## Computed change in volume per atom and distance to the site's neighbours across point defects in crystals that contain silicon

For 14 point defects in crystals that contain silicon, we calculated the change in volume per atom and distance to the site's neighbours using PBE as implemented in GPAW 26.7.0, and the results are collected here.

| crystal | crystal structure | defect | change in volume (%) | mean distance to neighbours (Å) |
|---|---|---|---|---|
| ZrTiSi2 | Pmn2_1 | 25% Hf, −3% biaxial strain in the (001) plane | -0.20 | 2.74 |
| HfTiSi2 | Pmc2_1 | 25% Ta | 0.01 | 2.71 |
| Si3Ge5Sn2 | Cm | Sb-doped, cell of 30 atoms | 1.61 | 2.69 |
| SiGe5Sn2 | P3m1 | Sb-doped, cell of 32 atoms | 0.44 | 2.67 |
| Si2Ge | C2/m | Bi-doped, cell of 24 atoms | 2.61 | 2.67 |
| WMoSi4 | P2 | Ge-doped, cell of 36 atoms | 0.55 | 2.67 |
| ZrTi3Si4 | Pm | 16.7% V | -1.26 | 2.66 |
| Si5Ge2Sn | R3m | Sb-doped, cell of 32 atoms | -0.16 | 2.60 |
| Si2Ge3Sn5 | Cm | 16.7% Al | 0.02 | 2.60 |
| SiGe4Sn | P3m1 | As-doped, cell of 36 atoms | 0.76 | 2.57 |
| Si6Ge5Sn | P3m1 | 16.7% Ga | 1.73 | 2.48 |
| Si | diamond | Ga-doped, cell of 54 atoms | 0.37 | 2.41 |
| Si2GeC | R3m | P-doped, cell of 28 atoms | 5.36 | 2.41 |
| SiGe2Sn | P3m1 | C-doped, cell of 36 atoms | -3.30 | 2.13 |

The change in volume per atom does not follow the distance to the site's neighbours in any obvious way here. The change in volume per atom ranges from -3.30 % for C-doped SiGe2Sn to 5.36 % for P-doped Si2GeC. The distance to the site's neighbours hardly separates Bi-doped Si2Ge (2.67 Å) from ZrTi3Si4 with 16.7% V (2.66 Å), whereas the change in volume per atom does (2.61 % versus -1.26 %).